Using r2SCAN in VASP, we calculated the band gaps of 7 crystals that contain germanium, and the results are collected in the table below. The figure for mean atomic mass is no product of the calculations: the formula fixes it.

```json
[
  {"crystal": "SiGe5N8", "structure": "Pm", "mean atomic mass (u)": 36, "band gap (eV)": 3.01},
  {"crystal": "Ti2ZnGeO6", "structure": "R3", "mean atomic mass (u)": 33, "band gap (eV)": 1.64},
  {"crystal": "GeBiSbTe4", "structure": "I-4m2", "mean atomic mass (u)": 131, "band gap (eV)": 0.00},
  {"crystal": "SiGe2Pb", "structure": "Cm", "mean atomic mass (u)": 95, "band gap (eV)": 0.00},
  {"crystal": "Ni4SiGe", "structure": "P-6m2", "mean atomic mass (u)": 56, "band gap (eV)": 0.00},
  {"crystal": "GeCO4", "structure": "F-43m", "mean atomic mass (u)": 25, "band gap (eV)": 3.94},
  {"crystal": "SiGe9", "structure": "R3m", "mean atomic mass (u)": 68, "band gap (eV)": 0.54}
]
```

The band gap and the mean atomic mass pull in opposite directions for most of these crystals, a larger band gap generally coming with a lower mean atomic mass. The trend is not without exceptions. The band gap of SiGe5N8 is larger than that of Ti2ZnGeO6, 3.01 eV compared with 1.64 eV, but the mean atomic mass of SiGe5N8 is higher: 36 u against 33 u.